The following 8 crystals of space group P3 were calculated with MACE-MPA-0 in MACE, and the table reports their elastic constant C13, elastic constant C44, Poisson's ratio and lattice parameter a.

\begin{tabular}{lrrrr}
\hline
crystal & C13 (GPa) & C44 (GPa) & Poisson's ratio & a (Å) \\
\hline
Ta2MoN3 & 167.3 & 78.0 & 0.37 & 5.0637 \\
Si9Sn2C & 30.8 & 25.7 & 0.29 & 6.7076 \\
Na2SnBiAsS6 & 11.2 & 4.0 & 0.34 & 6.7259 \\
SrLi2MgAsPO8 & 50.1 & 48.5 & 0.27 & 5.1266 \\
Ta3Nb2VN6 & 170.7 & 74.1 & 0.36 & 5.1179 \\
Si9SnC2 & 32.5 & 28.6 & 0.28 & 6.3141 \\
Ta2VN3 & 190.2 & 86.5 & 0.35 & 5.0473 \\
Hf3Ru3BiAs2 & 137.9 & 65.5 & 0.34 & 6.7818 \\
\hline
\end{tabular}

The elastic constant C13 is highest for Ta2VN3 and lowest for Na2SnBiAsS6, with values of 190.2 GPa and 11.2 GPa respectively. Crystals with a higher elastic constant C44 tend to have a higher elastic constant C13 as well, although the trend is not without exceptions. The trend does not hold for Ta2MoN3 and Ta3Nb2VN6. Although the elastic constant C44 of Ta2MoN3 is higher (78.0 GPa compared with 74.1 GPa), its elastic constant C13 of 167.3 GPa is lower than the 170.7 GPa of Ta3Nb2VN6. Of the crystals in the table, 3 contain nitrogen. Their mean elastic constant C13 is 176.1 GPa, while that of the rest is 52.5 GPa.